## Density of states near the Fermi level and Fermi velocity across a set of crystals of two elements

For this exercise we calculated the density of states near the Fermi level and Fermi velocity of 11 crystals of two elements with PW91, using SIESTA, and collected the results in the table. The crystal structures had been relaxed with PBEsol before these calculations.

\begin{tabular}{lrr}
\hline
crystal & DOS within 0.2 eV of the Fermi level (states/eV per atom) & mean Fermi velocity (×10⁵ m/s) \\
\hline
ZrHf (WC type) & 0.888 & 3.248 \\
ZnPt (WC type) & 0.475 & 7.422 \\
GaCu2 (I4/mmm) & 0.246 & 11.013 \\
WN (WC type) & 0.494 & 7.250 \\
FeO (rock salt) & 0.618 & 3.253 \\
NiRu (R-3m) & 1.297 & 3.748 \\
TaPd3 (I4/mmm) & 0.365 & 5.348 \\
Cu2Sn (I4/mmm) & 0.258 & 11.264 \\
AgMo (R-3m) & 0.740 & 6.110 \\
AgAu3 (C2/m) & 0.242 & 12.529 \\
MnPt3 (Cu3Au type) & 0.764 & 4.322 \\
\hline
\end{tabular}

No crystal in the table exceeds NiRu in density of states near the Fermi level (1.297 states/eV per atom), and none falls below AgAu3 (0.242 states/eV per atom). In most cases, the crystal with the higher Fermi velocity has the lower density of states near the Fermi level. A counterexample is found in WN and TaPd3: 7.250 ×10⁵ m/s against 5.348 ×10⁵ m/s in Fermi velocity, so WN has the higher Fermi velocity, but 0.494 states/eV per atom against 0.365 states/eV per atom in density of states near the Fermi level, so its density of states near the Fermi level is higher.